This table contains 8 films with (10-11) faces. For each, the work function and maximum atomic spin moment were calculated with PBEsol in VASP 6.6.1.

| crystal | crystal structure | film | work function (eV) | max. spin moment of an atom (μB) |
|---|---|---|---|---|
| Mn2Al3B10(10-11) | – | 10 Å, Mn at the surface | 4.707 | 3.033 |
| CrB2(10-11) | P6/mmm | 3.9 Å | 5.243 | 0.749 |
| AlGaFe3(10-11) | R-3m | 16.7 Å | 4.384 | 2.181 |
| CoRh(10-11) | R-3m | 4.5 Å | 4.962 | 1.817 |
| Ni2Pt(10-11) | P-3m1 | 6.4 Å | 5.186 | 0.800 |
| FeNi(10-11) | R-3m | 4.3 Å | 4.724 | 2.774 |
| Ni(10-11) | hcp | 3.7 Å | 5.081 | 0.770 |
| Fe2Ni(10-11) | CdI2 type | 4.0 Å | 4.855 | 2.722 |

The maximum atomic spin moment and the work function tend to move in opposite directions: where the maximum atomic spin moment is larger, the work function is mostly smaller. FeNi(10-11) and AlGaFe3(10-11) depart from this tendency. The maximum atomic spin moment of FeNi(10-11) is larger (2.774 μB against 2.181 μB), but its work function is larger (4.724 eV against 4.384 eV). In the table, the work function of CrB2(10-11) (5.243 eV) is the largest, and that of AlGaFe3(10-11) (4.384 eV) the smallest.